Calculated maximum zone-centre phonon frequency without LO shift, density and volume per atom of crystals that contain mercury

The table gives the maximum zone-centre phonon frequency without LO shift, density and volume per atom of 9 crystals that contain mercury, all of which I computed at the SevenNet-0 level using SevenNet.

| crystal | max. phonon at Γ, no LO shift (cm⁻¹) | density (g/cm³) | volume per atom (Å³) |
|---|---|---|---|
| HgSnCO (R3m) | 630 | 8.50 | 17.0 |
| Hg3Pb3Te5S (Pmmm) | 108 | 8.38 | 31.3 |
| Li2HgSiTe4 (I-42m) | 332 | 5.05 | 31.0 |
| Ag3Hg3P2 (Pmmm) | 355 | 7.67 | 26.7 |
| HgPdO2 (Pmna) | 518 | 9.35 | 15.0 |
| Zn5HgO6 (P3m1) | 532 | 6.51 | 13.2 |
| HgSbTe2 (P-6m2) | 86 | 6.32 | 37.9 |
| Hg2SnF6 (P-62m) | 496 | 6.88 | 17.0 |
| Hg5Te3Se2 (Cm) | 148 | 7.42 | 34.5 |

In general, the volume per atom is smaller where the maximum zone-centre phonon frequency without LO shift is higher, although the trend is not strict. An exception: HgSnCO has a higher maximum zone-centre phonon frequency without LO shift than HgPdO2 (630 cm⁻¹ against 518 cm⁻¹), yet its volume per atom of 17.0 Å³ is larger than the 15.0 Å³ of HgPdO2.

Among the crystals, 4 contain tellurium. Their mean maximum zone-centre phonon frequency without LO shift is 168 cm⁻¹, compared with 506 cm⁻¹ for the others. Of all entries, HgSnCO has the highest maximum zone-centre phonon frequency without LO shift (630 cm⁻¹) and HgSbTe2 the lowest (86 cm⁻¹).